The Fermi velocity and density of states near the Fermi level of 6 crystals of the CsCl type that contain rhodium were calculated with LDA, using FLEUR, and are collected in the table. The crystal structures had previously been relaxed with PBE. The mean atomic mass is not a calculated result. It follows from the formula.

\begin{tabular}{lrrr}
\hline
crystal & mean atomic mass (u) & mean Fermi velocity (×10⁵ m/s) & DOS within 0.2 eV of the Fermi level (states/eV per atom) \\
\hline
AlRh & 64.95 & 5.412 & 0.29 \\
MnRh & 78.92 & 3.873 & 0.84 \\
FeRh & 79.38 & 2.841 & 1.15 \\
CoRh & 80.92 & 2.515 & 1.97 \\
ZrRh & 97.07 & 5.434 & 0.96 \\
InRh & 108.86 & 3.882 & 0.61 \\
\hline
\end{tabular}

There is a general tendency for the Fermi velocity to decrease as the density of states near the Fermi level increases. Compare ZrRh with InRh: the density of states near the Fermi level is 0.96 states/eV per atom and 0.61 states/eV per atom respectively, so ZrRh has the higher density of states near the Fermi level, yet its Fermi velocity is higher (5.434 ×10⁵ m/s against 3.882 ×10⁵ m/s). At 5.434 ×10⁵ m/s, the Fermi velocity of ZrRh is the highest in the table. That of CoRh, 2.515 ×10⁵ m/s, is the lowest.